# Crystals of space group Cm with their calculated formation energy and volume per atom

Below are 16 crystals of space group Cm with their formation energy and volume per atom. The values come from PBE calculations run in SIESTA. The mean atomic mass is taken from the formula of each crystal. It is not a result of the calculations.

| crystal | formation energy (eV/atom) | volume per atom (Å³) | mean atomic mass (u) |
|---|---|---|---|
| Cd6SnTe6Se | -0.32 | 29.004 | 117 |
| Hf2Ta2NbCN4 | -1.33 | 11.440 | 88 |
| GaInSbP | -0.18 | 28.394 | 84 |
| Ta2NbCN2 | -1.05 | 11.802 | 82 |
| AlIn6As5P2 | -0.29 | 28.146 | 82 |
| In8AsP7 | -0.23 | 27.156 | 76 |
| Al4In4Sb3AsP4 | -0.25 | 27.753 | 71 |
| Si8GeSnPb2 | 0.26 | 25.331 | 69 |
| LaLu5Sc2O12 | -3.61 | 13.686 | 65 |
| Si3Ge2Sn | 0.09 | 24.253 | 58 |
| Al5Ni2Cu2Ir | -0.49 | 14.103 | 57 |
| ZnCdO2 | -1.23 | 14.588 | 52 |
| CoNi2IrSi8 | -0.42 | 13.925 | 49 |
| Al3NiCu3 | -0.31 | 12.817 | 47 |
| Sc2AlGaIn2N6 | -0.99 | 13.921 | 42 |
| MgGeO3 | -1.94 | 11.510 | 29 |

Among these crystals, Cd6SnTe6Se has the largest volume per atom (29.004 Å³) and Hf2Ta2NbCN4 the smallest volume per atom (11.440 Å³). In most pairs of crystals, the one with the larger volume per atom also has the higher formation energy. Compare Cd6SnTe6Se with Si3Ge2Sn. With 29.004 Å³ against 24.253 Å³, Cd6SnTe6Se has the larger volume per atom. Its formation energy, however, is lower, at -0.32 eV/atom against 0.09 eV/atom. Of the crystals listed, 4 contain phosphorus. Their mean volume per atom is 27.862 Å³, while the remaining crystals average 16.365 Å³. With 13.686 Å³ and 13.921 Å³, LaLu5Sc2O12 and Sc2AlGaIn2N6 have almost equal volumes per atom. Their formation energies, -3.61 eV/atom and -0.99 eV/atom, are clearly apart.